Listed below are the elastic constant C33, transverse speed of sound and density of states near the Fermi level of 9 crystals of two elements. The numbers come from calculations with PBE as the method and SIESTA as the code.

```
crystal  structure  C33 (GPa)  transverse speed of sound (km/s)  DOS within 0.2 eV of the Fermi level (states/eV per atom)
CuIr       WC type     343.41                             2.323                                                      1.182
CaPd5       P6/mmm     222.14                             2.415                                                      0.943
Ba4Sr         I4/m      31.99                             1.903                                                      0.923
NiS      NiAs type     210.95                             2.027                                                      0.674
CaCu5       P6/mmm     183.05                             2.537                                                      0.417
MoP        WC type     473.17                             4.302                                                      0.401
TiN      NiAs type     628.16                             5.214                                                      0.374
SiPb3       P6_3mc      47.50                             1.136                                                      0.341
CdO      rock salt     215.49                             2.710                                                      0.044
```

Of all crystals in the table, TiN has the highest elastic constant C33, at 628.16 GPa, and Ba4Sr the lowest, at 31.99 GPa. Crystals with a higher elastic constant C33 tend to have a higher transverse speed of sound as well. The tendency does not hold for CuIr compared with CaCu5. With 343.41 GPa its elastic constant C33 is higher than the 183.05 GPa of CaCu5, while its transverse speed of sound of 2.323 km/s is lower than 2.537 km/s.